### Computed minimum direct gap and volume per atom for crystals of four elements

The values in this table come from PBEsol calculations in VASP and cover the minimum direct gap and volume per atom of 10 crystals of four elements.

```
crystal              minimum direct gap (eV)  volume per atom (Å³)
Mg2ScAl3O8 (R-3m)                      4.471                10.103
LiInW2O8 (C2/c)                        3.173                11.544
SrHf2PbO6 (Fm-3m)                      3.184                13.802
Pb5TeSe2S2 (R-3m)                      0.295                28.186
B4SbAs2P (P-42m)                       0.833                14.081
Zn3HgTe3S (Pmm2)                       0.501                27.159
KLiBi2O6 (R32)                         0.271                13.593
K2Ge2Br3Cl3 (P-4m2)                    0.290                29.645
Mg5TeSeS3 (Imm2)                       1.951                25.125
SrPb2P2O8 (R-3m)                       3.959                13.188
```

The table shows a tendency for the volume per atom to decrease as the minimum direct gap increases. The tendency does not hold between Zn3HgTe3S and KLiBi2O6: the minimum direct gap is 0.501 eV for Zn3HgTe3S and 0.271 eV for KLiBi2O6, but the volume per atom is 27.159 Å³ for Zn3HgTe3S and 13.593 Å³ for KLiBi2O6, so Zn3HgTe3S has the larger volume per atom. Mg2ScAl3O8 marks the lower end of the volume per atom values with 10.103 Å³, and K2Ge2Br3Cl3 the upper end with 29.645 Å³.